**Calculated volume per atom, formation energy and band gap for crystals that contain chlorine**

The table lists volume per atom, formation energy and band gap for 9 crystals that contain chlorine. All values are calculated with PBE+SOC in SIESTA.

| crystal | structure | volume per atom (Å³) | formation energy (eV/atom) | band gap (eV) |
|---|---|---|---|---|
| K4ICl3 | Pm-3m | 36.521 | −2.0216 | 4.405 |
| NaClF2 | R-3m | 16.729 | −1.6290 | 2.562 |
| CaMgAsCl | Pmm2 | 24.748 | −1.3392 | 0.000 |
| Ag3BrCl2 | P-6m2 | 23.460 | −0.4861 | 0.842 |
| Rb3BrCl2 | P-6m2 | 38.812 | −2.0928 | 4.180 |
| In3BrCl2 | P-6m2 | 34.680 | −0.9078 | 1.387 |
| Tl3BrCl2 | P-6m2 | 35.587 | −1.0470 | 2.082 |
| K3BrCl2 | P-6m2 | 33.940 | −2.0679 | 4.266 |
| K4I3Cl | Pm-3m | 43.068 | −1.8211 | 3.872 |

The highest formation energy belongs to Ag3BrCl2 at −0.4861 eV/atom, the lowest formation energy to Rb3BrCl2 at −2.0928 eV/atom. Mostly, a crystal with a higher formation energy has a smaller band gap. An exception is K4ICl3: its formation energy is higher than that of Rb3BrCl2 (−2.0216 eV/atom against −2.0928 eV/atom), yet its band gap is larger (4.405 eV against 4.180 eV). A further exception: although the formation energy of In3BrCl2 (−0.9078 eV/atom) is higher than that of CaMgAsCl (−1.3392 eV/atom), the band gap of In3BrCl2 (1.387 eV) is larger than that of CaMgAsCl (0.000 eV). Mean formation energy: −1.9702 eV/atom for the 3 crystals that contain potassium, −1.2503 eV/atom for the rest.